This log entry collects the mean nearest-neighbour distance, Young's modulus and bulk modulus of 16 crystals that contain silicon, calculated at the PBEsol level in GPAW.

| crystal | structure | mean nearest-neighbour distance (Å) | Young's modulus (GPa) | bulk modulus (GPa) |
|---|---|---|---|---|
| WSiC2 | P3m1 | 1.931 | 286.3 | 235.61 |
| SiGeSnC3 | Cm | 1.950 | 305.2 | 174.94 |
| Li2CdSiS4 | I-42m | 2.256 | 48.5 | 46.15 |
| SiGeSn2Se4S4 | C2 | 2.273 | 25.8 | 17.24 |
| SiGe | Cm | 2.383 | 134.7 | 81.86 |
| SiGe | Pmma | 2.388 | 135.4 | 81.70 |
| Si3Ge5 | P-43m | 2.415 | 132.3 | 78.50 |
| SiGe7 | P-43m | 2.433 | 120.3 | 71.97 |
| Cd2SiGeAs4 | I-4 | 2.444 | 79.8 | 64.72 |
| VIrSi | half-Heusler | 2.467 | 218.0 | 217.72 |
| SiGe2Pb | P-4m2 | 2.511 | 76.7 | 56.95 |
| CoWSi2Ge2 | P4/mmm | 2.514 | 259.3 | 186.50 |
| LuYOs4Si4 | Cmmm | 2.530 | 226.0 | 187.38 |
| HfTa2Si4Ge2 | C222 | 2.594 | 317.8 | 172.40 |
| MoSiGe | C2/m | 2.604 | 389.8 | 198.70 |
| CaMgSi | P4/nmm | 2.856 | 89.3 | 51.22 |

Looking down the Young's modulus column, the values run from 25.8 GPa for SiGeSn2Se4S4 to 389.8 GPa for MoSiGe. As a rule, though with exceptions, the bulk modulus is higher in crystals whose Young's modulus is higher. Compared with VIrSi, HfTa2Si4Ge2 has a higher Young's modulus, 317.8 GPa against 218.0 GPa, and nevertheless a lower bulk modulus, 172.40 GPa against 217.72 GPa.